Calculated electron affinity, minimum direct gap and ionisation energy for films that contain antimony

Calculations with revTPSS in VASP gave the electron affinity, minimum direct gap and ionisation energy for 6 films that contain antimony, which are tabulated below. The crystal structures had been relaxed with PBE before these calculations.

| crystal | crystal structure | film | electron affinity (eV) | minimum direct gap (eV) | ionisation energy (eV) |
|---|---|---|---|---|---|
| Al4SbAs2P(11-20) | R3m | 8.2 Å | 4.25 | 1.27 | 5.24 |
| B2SbAs(11-20) | R3m | 7.2 Å | 4.61 | 0.87 | 4.98 |
| InAlSb2(11-20) | R3m | 6.8 Å | 4.65 | 0.40 | 4.82 |
| AlInSbN3(100) | – | 10 Å, Sb at the surface | 3.20 | 1.87 | 5.07 |
| AlGa2Sb2As(100) | Imm2 | 8.6 Å | 4.18 | 0.55 | 4.73 |
| Al2SbAs(100) | P-4m2 | 10.6 Å | 4.48 | 1.01 | 4.95 |

In general, a higher ionisation energy went together with a larger minimum direct gap, although not in every case. The tendency did not hold for Al4SbAs2P(11-20) compared with AlInSbN3(100): with a higher ionisation energy (5.24 eV against 5.07 eV), Al4SbAs2P(11-20) had a smaller minimum direct gap, 1.27 eV against 1.87 eV.